8 point defects in crystals that contain carbon, each with its distance to the site's neighbours and change in volume per atom. The numbers come from my MACE-MPA-0 calculations in MACE.

| crystal | crystal structure | defect | mean distance to neighbours (Å) | change in volume (%) |
|---|---|---|---|---|
| Zr2HfCN2 | P3m1 | 25% P | 2.454 | 3.1 |
| ZrTaC2 | R-3m | Y-doped, cell of 28 atoms | 2.402 | 1.4 |
| VGaC2 | P6_3mc | 12.5% Hg | 2.229 | 2.1 |
| SiC | wurtzite | 2.78% Au | 2.109 | 1.0 |
| Cr2AlC | P6_3/mmc | 6.25% V | 2.008 | 0.6 |
| Ni3C | R-3c | Pt-doped, cell of 32 atoms | 1.994 | 1.9 |
| Si5C | P2/m | B-doped, cell of 24 atoms | 1.710 | 0.4 |
| RbC8 | P6/mmm | 4.17% N | 1.423 | -0.2 |

The change in volume per atom ranges from -0.2 % for RbC8 with 4.17% N to 3.1 % for Zr2HfCN2 with 25% P. The distance to the site's neighbours and the change in volume per atom tend to rise together in this table. Compare SiC with 2.78% Au and Pt-doped Ni3C. The distance to the site's neighbours of SiC with 2.78% Au is larger (2.109 Å against 1.994 Å), but its change in volume per atom, 1.0 %, is smaller than that of Pt-doped Ni3C, 1.9 %.